Calculated minimum direct gaps of crystals of space group P1

Using HSE06@PBE as implemented in GPAW 26.7.0, the minimum direct gaps were computed for 12 crystals of space group P1. The table summarizes these values. Before these calculations, the structures had been relaxed with r2SCAN. The mean atomic mass is not a result of the calculations. It follows directly from the chemical formula.

| crystal | mean atomic mass (u) | minimum direct gap (eV) |
|---|---|---|
| Si5Ge7N16 | 31.2 | 4.89 |
| Mg3Si2Ge2SnN8 | 31.6 | 2.82 |
| Zr3Si6Ge3N16 | 31.6 | 4.20 |
| ZrGe2S2O4 | 40.5 | 3.78 |
| Hf3Si6Ge3N16 | 40.9 | 4.34 |
| Mg4Se3S5 | 41.2 | 1.30 |
| KIO3 | 42.8 | 4.01 |
| Al3In5N8 | 47.9 | 1.84 |
| MgAg2HgAs2S6 | 65.2 | 2.56 |
| Zr3HfSe8 | 90.3 | 1.65 |
| CdHg5S6 | 109.0 | 2.13 |
| MgZnCdHg3Te6 | 130.8 | 0.92 |

A higher mean atomic mass usually goes together with a smaller minimum direct gap in this table. Not every pair follows this rule. With 65.2 u against 41.2 u, MgAg2HgAs2S6 has a higher mean atomic mass than Mg4Se3S5, but its minimum direct gap is larger: 2.56 eV compared with 1.30 eV.

Little separates Si5Ge7N16 and Mg3Si2Ge2SnN8 in mean atomic mass (31.2 u and 31.6 u), but their minimum direct gap clearly differs, at 4.89 eV and 2.82 eV respectively. The mean minimum direct gap is 4.01 eV among the 5 crystals that contain germanium and 2.06 eV among those that do not.